### Status of the density and mean nearest-neighbour distance calculations for crystals of space group Pm that contain silicon

In this round I calculated density and mean nearest-neighbour distance for 10 crystals of space group Pm that contain silicon using VASP with PBE, and I list the values here. I should add that these calculations say nothing about whether every one of these crystals can be made. Some exist only on paper.

| crystal | density (g/cm³) | mean nearest-neighbour distance (Å) |
|---|---|---|
| Pd4SiGe3 | 8.60 | 2.5015 |
| Pd3PtSi3Ge | 8.97 | 2.4640 |
| TiNiPd2Si4 | 6.22 | 2.4491 |
| Pd4Ir4Si7Ge | 10.15 | 2.4288 |
| Ti2TaNiSi4 | 6.45 | 2.4157 |
| TiCo2PtSi4 | 7.20 | 2.3481 |
| Co2NiPtSi4 | 7.86 | 2.3022 |
| Si5GeP4N4 | 2.98 | 1.9040 |
| Si2GeSn3N8 | 5.08 | 1.8444 |
| ZrSi4GeN8 | 3.83 | 1.7717 |

The density ranges from 2.98 g/cm³ for Si5GeP4N4 to 10.15 g/cm³ for Pd4Ir4Si7Ge. Broadly, a crystal with a higher density also has a larger mean nearest-neighbour distance in these results. The trend does not hold for Co2NiPtSi4 and TiNiPd2Si4. Although the density of Co2NiPtSi4 is higher (7.86 g/cm³ compared with 6.22 g/cm³), its mean nearest-neighbour distance of 2.3022 Å is smaller than the 2.4491 Å of TiNiPd2Si4. I also found Pd4Ir4Si7Ge and Pd4SiGe3 to go against the trend. The density of Pd4Ir4Si7Ge is higher, at 10.15 g/cm³ compared with 8.60 g/cm³ for Pd4SiGe3, but its mean nearest-neighbour distance is smaller, at 2.4288 Å against 2.5015 Å. The 3 crystals that contain nitrogen have a mean density of 3.96 g/cm³, while the others average 7.92 g/cm³.